A table of volume per atom and degree of spin polarisation near the Fermi level for crystals that contain cobalt

Below are 12 crystals that contain cobalt with their volume per atom and degree of spin polarisation near the Fermi level, each calculated with PBEsol using SIESTA.

```
crystal            volume per atom (Å³)  degree of spin polarisation (%)
CoNiMo (P3m1)                      12.1                               10
HfCoF6 (Fm-3m)                     16.0                              100
Co4Ni (C2/m)                       10.4                               72
CoPdPtRu (Pmmm)                    13.4                               10
CoPd5 (C2/m)                       14.0                               61
CoPd (R-3m)                        12.8                               75
Fe2CoNi (Pmmm)                     10.8                               52
FeCoNi2B2 (Fmm2)                    8.6                               37
ZnCo3C (Pm-3m)                     10.0                               42
AlCoRu (I4mm)                      12.5                               13
Mn5Co4Pt (P4/mmm)                  11.8                               78
Co3NiPdPt (Pmm2)                   12.1                               73
```

In this table there is no clear relation between the volume per atom and the degree of spin polarisation near the Fermi level.